Crystals of space group R3m: formation energy, net spin moment per atom and Fermi velocity

I calculated the formation energy, net spin moment per atom and Fermi velocity of 9 crystals of space group R3m with PBEsol, using GPAW, and put the results in the table below. The mean atomic mass in the table is taken from the formula and is not a calculation result.

| crystal | formation energy (eV/atom) | net moment per atom (μB) | mean atomic mass (u) | mean Fermi velocity (×10⁵ m/s) |
|---|---|---|---|---|
| MnCuTeSe | -0.09 | 1.004 | 81.26 | 6.0 |
| MnGeTeSe | -0.09 | 1.201 | 83.53 | 3.8 |
| ZnCoTe2 | -0.02 | 0.392 | 94.88 | 3.5 |
| CdCoTe2 | 0.03 | 0.437 | 106.64 | 3.2 |
| CdCoS2 | -0.31 | 0.456 | 58.87 | 3.1 |
| ZrVSiC | -0.54 | 0.076 | 45.57 | 2.9 |
| VCdSb2 | 0.39 | 0.406 | 101.72 | 2.8 |
| MnAgBr2 | -0.07 | 1.051 | 80.65 | 1.6 |
| KVTe2 | -0.55 | 0.502 | 86.31 | 1.2 |

In this set, the formation energy and the net spin moment per atom don't seem to be connected in any obvious way. I get the largest net spin moment per atom for MnGeTeSe, 1.201 μB, and the smallest net spin moment per atom for ZrVSiC, 0.076 μB. Taking only the 3 crystals that contain manganese, the average net spin moment per atom is 1.085 μB. The remaining crystals average 0.378 μB.